# Electron affinity, minimum direct gap and ionisation energy for a set of films that contain oxygen

We used CP2K 2026.2 with PBE to calculate the electron affinity, minimum direct gap and ionisation energy of 6 films that contain oxygen. The table shows the values. Structural relaxation had been done with PBEsol before these calculations.

| crystal | crystal structure | film | electron affinity (eV) | minimum direct gap (eV) | ionisation energy (eV) |
|---|---|---|---|---|---|
| Cu2O(111) | Pn-3m | 4.9 Å | 4.45 | 0.81 | 5.2 |
| NaNbO3(11-20) | R3c | 5.5 Å | 2.44 | 3.39 | 5.8 |
| Cd2SnO4(010) | Pbam | 5.0 Å | 4.74 | 0.91 | 5.6 |
| LiGaO2(11-20) | R-3m | 4.4 Å | 3.46 | 2.11 | 5.5 |
| SiGeN2O(100) | P2_1 | 14.4 Å | 3.88 | 3.17 | 6.9 |
| AlInO3(10-10) | P6_3/mmc | 8.5 Å | 4.40 | 1.57 | 5.8 |

At 3.39 eV, the minimum direct gap of NaNbO3(11-20) is the largest in the set. The minimum direct gap of Cu2O(111) is the smallest, at 0.81 eV. In general, a larger electron affinity goes with a smaller minimum direct gap, with some exceptions. An exception is Cd2SnO4(010). Its electron affinity is larger than that of Cu2O(111) (4.74 eV against 4.45 eV), but its minimum direct gap is larger: 0.91 eV against 0.81 eV.